For 14 crystals that contain selenium, the effective hole mass, volume per atom, band gap and density were calculated with r2SCAN in VASP 6.6.1. The values are given below.

```
crystal,hole mass (mₑ),volume per atom (Å³),band gap (eV),density (g/cm³)
Zn4PbTe4Se (R3m),0.345,30.245,0.6,5.809
Tl4SeS3 (Fmm2),0.542,27.444,0.7,7.508
Zn6TeSe3S2 (P3m1),0.329,22.580,0.8,5.031
CeSeO (half-Heusler),1.243,20.742,1.1,6.274
GaAgSeS (I2_12_12_1),0.413,23.057,1.2,5.197
CsPt2Se3 (R-3m),1.294,28.921,1.2,7.273
MgPbSe2 (P6_3mc),0.561,32.045,1.5,5.045
In2Se3 (P6_1),1.107,29.904,1.6,5.181
Pb6SeS5 (P-6m2),0.301,32.927,1.6,6.230
Mg3Zn2Cd3Se8 (Pm),0.419,26.256,1.8,4.635
Zn8Se3S5 (P3m1),0.455,20.712,2.0,4.611
LiInSe2 (I-42d),0.489,26.349,2.1,4.407
Mg4CdSe2S3 (R3m),0.667,24.556,2.8,3.136
BeSe (wurtzite),0.457,17.268,3.7,4.230
```

The band gap ranges from 0.6 eV for Zn4PbTe4Se to 3.7 eV for BeSe. The band gap and the density tend to move in opposite directions. Against the tendency, the density of Pb6SeS5 is higher than that of Zn6TeSe3S2 (6.230 g/cm³ against 5.031 g/cm³), although Pb6SeS5 has the larger band gap (1.6 eV against 0.8 eV).